## Crystals that contain fluorine: elastic constant C13, minimum optical phonon frequency and elastic constant C33

This page collects calculated elastic constant C13, minimum optical phonon frequency and elastic constant C33 for 10 crystals that contain fluorine. The calculations used PET-MAD-S 1.6+D3(BJ) in UPET.

```
crystal     structure  C13 (GPa)  min. optical phonon at Γ (cm⁻¹)  C33 (GPa)
Ba2Zr2N3F3      P-4m2         63                            15.53      218.5
NaPF4            R-3m         45                          -356.79       83.8
AgBiF4           R-3m         49                            51.02       83.1
NaAsF4           R-3m         47                          -249.69       82.7
NaSbF4           R-3m         34                          -130.15       73.7
RbLaF4           R-3m         25                            68.00       67.8
BaLiTeF        P4/nmm         28                            73.39       52.0
NaBiF4           R-3m         32                            79.95       45.7
BaHgCl2F2        R-3m         15                          -100.73       43.0
BaZnCl2F2        R-3m         22                          -175.96       27.2
```

A higher elastic constant C13 mostly goes with a higher elastic constant C33 here. The tendency does not hold for NaBiF4 compared with RbLaF4. NaBiF4 has the higher elastic constant C13, 32 GPa against 25 GPa. Its elastic constant C33 of 45.7 GPa is still lower than the 67.8 GPa of RbLaF4. The elastic constant C33 decreases steadily along NaPF4 83.8 GPa, NaAsF4 82.7 GPa, NaSbF4 73.7 GPa, NaBiF4 45.7 GPa.

Negative values in the phonon table stand for imaginary frequencies. An imaginary frequency means the structure is not stable in this form.